## The band gaps of crystals that contain tantalum

Using PBE0 as implemented in the unnamed code, the band gaps were computed for 7 crystals that contain tantalum. The table summarizes these values. Structural relaxation was done separately, with PBE, before the properties were calculated. The mean atomic mass is derived from the composition given by the formula, not from any calculation.

| crystal | structure | mean atomic mass (u) | band gap (eV) |
|---|---|---|---|
| Ca2TaAlO6 | P4/mmm | 38.4 | 3.756 |
| TaAlGe2O6 | P4/mmm | 44.9 | 2.984 |
| Ta2NbPO10 | Amm2 | 46.1 | 5.498 |
| Ta2NbVO10 | Amm2 | 47.6 | 4.057 |
| ScTaO4 | P-4m2 | 48.3 | 4.902 |
| YTaO4 | P-4m2 | 55.6 | 4.697 |
| YTaO4 | P2/c | 55.6 | 6.437 |

In general, the band gap is larger where the mean atomic mass is higher, with some exceptions. The comparison of YTaO4 (P-4m2) with Ta2NbPO10 runs against this pattern. Although YTaO4 (P-4m2) has a higher mean atomic mass (55.6 u versus 46.1 u), its band gap of 4.697 eV is smaller than that of Ta2NbPO10 (5.498 eV). In this set, YTaO4 (P2/c) stands at the top in band gap, with 6.437 eV, and TaAlGe2O6 at the bottom, with 2.984 eV.

Calculations of this kind do not show whether all of these crystals can be made, and some of them exist only on paper.